**Minimum direct gap, density, mean nearest-neighbour distance and basal-plane phonon-limited hole mobility at 300 K of crystals that contain zinc**

We ran r2SCAN calculations in VASP on 11 crystals that contain zinc, and the table shows the resulting minimum direct gap, density, mean nearest-neighbour distance and basal-plane phonon-limited hole mobility at 300 K. The mobility also draws on other calculations: HSE06 bands from VASP, and GGA electron–phonon couplings from Quantum ESPRESSO.

| crystal | structure | minimum direct gap (eV) | density (g/cm³) | mean nearest-neighbour distance (Å) | basal-plane phonon-limited hole mobility at 300 K (cm²/(V s)) |
|---|---|---|---|---|---|
| SrZn2As2 | P-3m1 | 0.715 | 5.45 | 2.66 | 329.18 |
| SrZn2P2 | P-3m1 | 1.274 | 4.54 | 2.57 | 210.33 |
| Zn2CdSeS2 | I-4m2 | 1.819 | 4.76 | 2.40 | 58.65 |
| ZnTe | wurtzite | 1.842 | 5.61 | 2.65 | 180.22 |
| Zn3Se2S | P3m1 | 1.948 | 4.94 | 2.39 | 101.89 |
| MgZnSe2 | R3m | 2.236 | 4.21 | 2.48 | 40.63 |
| MgZn2SeS2 | P3m1 | 2.273 | 3.82 | 2.38 | 60.05 |
| ZnBeTe2 | P3m1 | 2.341 | 5.34 | 2.51 | 368.97 |
| MgZnSe2 | P-4m2 | 2.441 | 4.21 | 2.49 | 30.85 |
| HfZnN2 | P3m1 | 3.028 | 9.41 | 2.03 | 158.39 |
| MgZnS2 | R3m | 3.040 | 3.03 | 2.36 | 26.93 |

Looking at the basal-plane phonon-limited hole mobility at 300 K, the values span from 26.93 cm²/(V s) for MgZnS2 to 368.97 cm²/(V s) for ZnBeTe2. The density and the basal-plane phonon-limited hole mobility at 300 K broadly move together here, with a higher density typically paired with a higher basal-plane phonon-limited hole mobility at 300 K. HfZnN2 and ZnBeTe2 break the pattern: HfZnN2 has the higher density of the two (9.41 g/cm³ versus 5.34 g/cm³), and still its basal-plane phonon-limited hole mobility at 300 K (158.39 cm²/(V s)) is lower than that of ZnBeTe2 (368.97 cm²/(V s)). The 4 crystals that contain magnesium have a mean basal-plane phonon-limited hole mobility at 300 K of 39.62 cm²/(V s), while the others average 201.09 cm²/(V s).